# Films that contain tungsten: surface energy and mean nearest-neighbour distance

The table below gives the surface energy and mean nearest-neighbour distance of 14 films that contain tungsten, calculated with EAM in LAMMPS.

| crystal | crystal structure | film | surface energy (J/m²) | mean nearest-neighbour distance (Å) |
|---|---|---|---|---|
| TaW3(0001) | R-3m | 5.6 Å | 3.11 | 2.669 |
| WMo6(110) | C2/m | 8.7 Å | 2.43 | 2.681 |
| WMo3(100) | C2/m | 8.9 Å | 2.30 | 2.704 |
| W6Mo(11-20) | R-3 | 17.9 Å | 3.00 | 2.711 |
| TaW6(010) | Fmmm | 4.5 Å | 2.46 | 2.711 |
| WMo2(001) | Cmcm | 8.9 Å | 2.32 | 2.712 |
| W3Mo2(010) | Fmmm | 8.9 Å | 2.40 | 2.716 |
| W3Mo(010) | Immm | 9.0 Å | 2.46 | 2.717 |
| Pt3W(100) | I4/mmm | 5.9 Å | 2.15 | 2.719 |
| Ta2WMo2(100) | C2/m | 13.1 Å | 2.38 | 2.726 |
| AgW3(010) | Cmmm | 6.6 Å | 2.04 | 2.734 |
| TaWMo(010) | Fmm2 | 6.9 Å | 2.25 | 2.737 |
| TiW3(010) | Cmmm | 9.0 Å | 2.23 | 2.740 |
| Ta2WMo(010) | Immm | 6.9 Å | 2.20 | 2.751 |

If we sort the table by surface energy, TaW3(0001) comes out on top with 3.11 J/m² and AgW3(010) at the bottom with 2.04 J/m². As a rule, the crystals with a larger mean nearest-neighbour distance have a lower surface energy, though the rule is not strict. W3Mo(010) and WMo3(100) run against this: W3Mo(010) has the larger mean nearest-neighbour distance (2.717 Å against 2.704 Å), yet its surface energy is higher (2.46 J/m² against 2.30 J/m²). A similar mean nearest-neighbour distance does not mean a similar surface energy. For W6Mo(11-20) the values are 2.711 Å and 3.00 J/m², for WMo2(001) they are 2.712 Å and 2.32 J/m².